For each of 15 crystals of space group Pmmm the table gives volume per atom and density of states near the Fermi level from PBEsol calculations run in SIESTA 5.4.2.

<table>
<tr><th>crystal</th><th>volume per atom (Å³)</th><th>DOS within 0.2 eV of the Fermi level (states/eV per atom)</th></tr>
<tr><td>ZrWSi2</td><td>15.80</td><td>0.553</td></tr>
<tr><td>NiCuPdSn</td><td>14.06</td><td>0.437</td></tr>
<tr><td>NbCoRuMo</td><td>14.02</td><td>1.066</td></tr>
<tr><td>Nb3AgPtW3</td><td>16.42</td><td>0.976</td></tr>
<tr><td>Cu3Pt</td><td>12.33</td><td>0.342</td></tr>
<tr><td>TiVGe2</td><td>14.89</td><td>0.719</td></tr>
<tr><td>CoNiPtW</td><td>12.67</td><td>1.310</td></tr>
<tr><td>MnFeNiPd</td><td>12.42</td><td>1.020</td></tr>
<tr><td>LiAlPbAs2</td><td>25.72</td><td>0.478</td></tr>
<tr><td>FeCoPdPt</td><td>13.06</td><td>0.780</td></tr>
<tr><td>NiCu3</td><td>10.94</td><td>0.506</td></tr>
<tr><td>Ni3Pt</td><td>11.70</td><td>1.585</td></tr>
<tr><td>TaNbRu2</td><td>15.56</td><td>1.073</td></tr>
<tr><td>CoCu2Pt</td><td>12.21</td><td>1.154</td></tr>
<tr><td>ScVH2</td><td>10.05</td><td>0.559</td></tr>
</table>

No consistent trend links volume per atom and density of states near the Fermi level in these data. The largest volume per atom belongs to LiAlPbAs2, at 25.72 Å³, and the smallest volume per atom to ScVH2, at 10.05 Å³.